The values in the table were not taken from experiment but calculated with revPBE in SIESTA 5.4.2: they gave the density of states near the Fermi level and maximum atomic spin moment of 15 crystals that contain carbon. The structures used here had first been relaxed with a different method, PBE. The calculations said nothing about whether every one of these crystals can be synthesised. Some are known only as predictions.

| crystal | DOS within 0.2 eV of the Fermi level (states/eV per atom) | max. spin moment of an atom (μB) |
|---|---|---|
| CrMoCN (R3m) | 0.412 | 1.69 |
| CuHgC2O6 (R-3) | 0.454 | 0.57 |
| Mn6Ni2CN (P4/mmm) | 0.557 | 2.72 |
| Mn6Cd2CN (P4/mmm) | 0.559 | 3.19 |
| Mn6Hg2CN (P4/mmm) | 0.560 | 3.28 |
| VGaSnC (P3m1) | 0.564 | 0.41 |
| FeCo2SnC (P4/mmm) | 0.658 | 1.50 |
| VInSnC (P3m1) | 0.767 | 1.19 |
| FeRe2SnC (P4/mmm) | 0.815 | 1.62 |
| Cr2FeSnC (P4/mmm) | 0.819 | 1.62 |
| Mn2FeSnC (P4/mmm) | 0.839 | 1.62 |
| Mn6Co2CN (P4/mmm) | 0.875 | 2.62 |
| Mg2Mn6CN (P4/mmm) | 0.929 | 2.13 |
| Mn3Zn2Cr3C2 (P4mm) | 0.936 | 2.52 |
| Ti2FeSnC (P4/mmm) | 0.959 | 2.15 |

Knowing the density of states near the Fermi level of a crystal in this set did not tell us much about its maximum atomic spin moment. In this set, the density of states near the Fermi level ranged from 0.412 states/eV per atom for CrMoCN to 0.959 states/eV per atom for Ti2FeSnC. A useful comparison was that of Mn6Ni2CN with VGaSnC. Their densities of states near the Fermi level of 0.557 states/eV per atom and 0.564 states/eV per atom were almost equal, while their maximum atomic spin moments of 2.72 μB and 0.41 μB were not.